The table below lists the longitudinal speed of sound, density and bulk modulus of 14 crystals that contain oxygen. All values were calculated with PET-OMat-S in UPET.

\begin{tabular}{lrrr}
\hline
crystal & longitudinal speed of sound (km/s) & density (g/cm³) & bulk modulus (GPa) \\
\hline
TiRuBi2O6 (R-3) & 4.863 & 8.915 & 133.70 \\
RbBiO3 (cubic perovskite) & 4.910 & 6.963 & 82.17 \\
CdCo4O5 (I-4m2) & 5.303 & 5.430 & 116.75 \\
AlCd2O4 (spinel) & 5.430 & 5.822 & 129.67 \\
CrCoPt2O4 (P-1) & 5.501 & 10.576 & 195.19 \\
NbAlSe2O2 (Cmmm) & 5.738 & 5.389 & 133.79 \\
HfO2 (P2\_1/c) & 5.823 & 9.982 & 208.05 \\
HfWN2O2 (Pc) & 5.972 & 10.485 & 226.78 \\
Ir2RuWO8 (Cmmm) & 6.207 & 9.882 & 252.33 \\
CaYFe2O5 (P4/mmm) & 6.262 & 4.697 & 121.89 \\
Li2FeSiO4 (I-42m) & 6.333 & 3.146 & 45.18 \\
HfVO4 (Pc) & 6.613 & 7.442 & 202.23 \\
YVO3 (cubic perovskite) & 6.859 & 5.300 & 171.29 \\
ScTaO4 (I4\_1md) & 6.895 & 6.599 & 192.80 \\
\hline
\end{tabular}

As a rule, crystals with a higher density also have a higher bulk modulus, though the tendency is not strict. RbBiO3 and YVO3 show an exception. The density is higher for RbBiO3 (6.963 g/cm³, against 5.300 g/cm³ for YVO3), yet the bulk modulus of RbBiO3 is lower: 82.17 GPa against 171.29 GPa.

The same departure from the tendency also appears for TiRuBi2O6 and ScTaO4: the density of TiRuBi2O6 is higher (8.915 g/cm³ versus 6.599 g/cm³), but its bulk modulus is lower, at 133.70 GPa compared with 192.80 GPa. Of the crystals listed, 3 contain hafnium. Their mean bulk modulus is 212.35 GPa, while that of the others is 143.16 GPa. Among these crystals the bulk modulus is highest for Ir2RuWO8 and lowest for Li2FeSiO4, with values of 252.33 GPa and 45.18 GPa. Whether all of these crystals can be prepared is not something these calculations can answer. Some are known only from calculations.